Data set: band gap and effective hole mass of crystals that contain arsenic

For 6 crystals that contain arsenic, we report the band gap and effective hole mass as obtained from calculations with MS2, run in GPAW 26.7.0. The geometries come from an earlier relaxation with r2SCAN and were kept as they were for the present calculations. The column with the mean atomic mass is taken from the formula of each crystal rather than from the calculations.

| crystal | band gap (eV) | hole mass (mₑ) | mean atomic mass (u) |
|---|---|---|---|
| AlIn2As3 (Pm) | 0.67 | 0.1 | 80.23 |
| AlGa2As3 (Cc) | 1.39 | 0.2 | 65.20 |
| Al2Ga4As5P (P1) | 1.50 | 0.2 | 61.54 |
| Al2Ga4As3P3 (P1) | 1.75 | 0.3 | 54.21 |
| Al2Ga4AsP5 (P1) | 1.90 | 0.3 | 46.89 |
| Al4AsP3 (Pm) | 2.16 | 0.4 | 34.47 |

Without a single exception, arranging the crystals by mean atomic mass reverses their arrangement by band gap. Among the crystals listed, the largest band gap belongs to Al4AsP3 (2.16 eV) and the smallest band gap to AlIn2As3 (0.67 eV).